For 12 crystals of space group I4/mcm that contain oxygen, density, lattice parameter c and mean nearest-neighbour distance were calculated with PET-MAD-S 1.6 in UPET 0.3.1 and are tabulated below.

\begin{tabular}{lrrr}
\hline
crystal & density (g/cm³) & c (Å) & mean nearest-neighbour distance (Å) \\
\hline
CaTiO3 & 4.04 & 7.78 & 2.0414 \\
SrTiO3 & 5.12 & 7.82 & 2.0992 \\
CaMoO3 & 5.17 & 7.87 & 2.0764 \\
SrZrO3 & 5.43 & 8.36 & 2.1944 \\
SrMoO3 & 6.14 & 7.94 & 2.1465 \\
SrSnO3 & 6.37 & 8.21 & 2.1611 \\
LaAlO3 & 6.58 & 7.57 & 2.0309 \\
SrHfO3 & 7.64 & 8.29 & 2.1816 \\
CaOsO3 & 7.94 & 7.65 & 2.0498 \\
SrTaNO2 & 8.06 & 8.21 & 2.1455 \\
PbTiO3 & 8.27 & 7.88 & 2.1161 \\
SnPbO3 & 9.19 & 8.27 & 2.1750 \\
\hline
\end{tabular}

Where the mean nearest-neighbour distance is larger, the lattice parameter c is usually larger too. This does not hold for SrTiO3 and CaMoO3. Although SrTiO3 has the larger mean nearest-neighbour distance (2.0992 Å against 2.0764 Å), its lattice parameter c of 7.82 Å is smaller than the 7.87 Å of CaMoO3. The series SrTiO3 7.82 Å, SrZrO3 8.36 Å, SrHfO3 8.29 Å gives a lattice parameter c that rises at some steps and falls at others. Mean lattice parameter c: 8.14 Å for the 6 crystals that contain strontium, 7.84 Å for the others. SrZrO3 shows the largest lattice parameter c here (8.36 Å), while LaAlO3 shows the smallest (7.57 Å).